## Calculated band gaps of crystals of space group P6_3/mmc

Calculated band gaps (method r2SCAN, code unnamed) are tabulated for 8 crystals of space group P6_3/mmc. Structure relaxation was done separately, with rVV10, before these calculations. Unlike the other columns, the mean atomic mass does not come from the calculations but from the formula.

```
crystal  band gap (eV)  mean atomic mass (u)
AlN               2.29                    20
WTe2              0.92                   146
C                 0.00                    12
BN                4.13                    12
B3SbN2            0.00                    30
GaAs              0.00                    72
B3AsN2            0.00                    23
GaP               0.90                    50
```

Sorting by mean atomic mass leaves the band gap without a recognizable pattern.